**Calculated formation energy and elastic constant C12 of crystals of two elements**

This table collects calculated formation energy and elastic constant C12 for 10 crystals of two elements. The calculations were carried out in MACE with MACE-MPA-0.

| crystal | formation energy (eV/atom) | C12 (GPa) |
|---|---|---|
| Si3N4 (P31c) | −1.1625 | 135.1 |
| Ta6Co7 (R-3m) | −0.2351 | 161.6 |
| ScP (rock salt) | −1.5037 | 32.6 |
| Zr3N (R-3c) | −0.9445 | 102.5 |
| MgAu2 (I4/mmm) | −0.4779 | 85.0 |
| AlRu3 (Fm-3m) | −0.0444 | 293.5 |
| La2P (I4/mmm) | −0.9766 | 41.6 |
| AgAu (P4/mmm) | −0.0561 | 72.5 |
| Au3N (ReO3 type) | 0.8014 | 50.7 |
| SnO2 (P4_2/mnm) | −1.8249 | 139.3 |

The elastic constant C12 is highest for AlRu3, at 293.5 GPa, and lowest for ScP, at 32.6 GPa. No clear trend links the elastic constant C12 to the formation energy in this set of results.